Calculated values: defect formation energy and maximum gap near the Fermi level of point defects in crystals that contain sodium

The table below lists defect formation energy and maximum gap near the Fermi level for 12 point defects in crystals that contain sodium, calculated with PBEsol in VASP.

| crystal | crystal structure | defect | defect formation energy (eV) | max. gap near the Fermi level (eV) |
|---|---|---|---|---|
| Na5ReO6 | C2/m | Na vacancy (site 2 of 3), cell of 35 atoms | 3.8 | 2.083 |
| NaGaO2 | R-3m | O vacancy, cell of 27 atoms | 5.3 | 2.057 |
| NaV3O8 | P2_1/m | O vacancy (site 6 of 8), cell of 47 atoms | 2.9 | 1.627 |
| Na2LiN3O6 | Imm2 | Na vacancy, cell of 23 atoms | 3.7 | 1.547 |
| NaHS | P2_1/m | H interstitial, cell of 37 atoms | 1.9 | 1.501 |
| Na6MnCl8 | Fm-3m | Cl vacancy (5-fold site), cell of 29 atoms | 4.1 | 1.325 |
| NaInO2 | R-3m | Cu interstitial, cell of 29 atoms | 3.8 | 1.191 |
| NaMnO2 | P-1 | Li interstitial, cell of 25 atoms | 1.3 | 1.061 |
| KNaMg2As2 | P4mm | Mg vacancy, cell of 23 atoms | 3.1 | 0.870 |
| Na3Ag3I2O2 | P-4m2 | Ag vacancy (10-fold site), cell of 29 atoms | 0.7 | 0.687 |
| NaBiSe2 | R3m | Se-on-Bi antisite, cell of 32 atoms | 1.7 | 0.458 |
| Na2LiSbO4 | P-6m2 | Na-on-Li antisite, −1% biaxial strain in the (0001) plane, cell of 32 atoms | 0.8 | 0.235 |

The maximum gap near the Fermi level of the Na vacancy in Na5ReO6 is the largest in the set (2.083 eV), and that of the Na-on-Li antisite in Na2LiSbO4 is the smallest (0.235 eV). Defect formation energy tends to follow maximum gap near the Fermi level: the entries with a larger maximum gap near the Fermi level mostly show a higher defect formation energy. The O vacancy in NaV3O8 and the Cu interstitial in NaInO2 do not fit the tendency. The maximum gap near the Fermi level of the O vacancy in NaV3O8 is larger (1.627 eV against 1.191 eV), while its defect formation energy is lower (2.9 eV against 3.8 eV). A further exception is the Na vacancy in Na2LiN3O6 against the Cl vacancy in Na6MnCl8. The Na vacancy in Na2LiN3O6 has 1.547 eV for maximum gap near the Fermi level and the Cl vacancy in Na6MnCl8 has 1.325 eV, so the Na vacancy in Na2LiN3O6 has the larger maximum gap near the Fermi level, while the defect formation energy of the Na vacancy in Na2LiN3O6 (3.7 eV) is lower than that of the Cl vacancy in Na6MnCl8 (4.1 eV).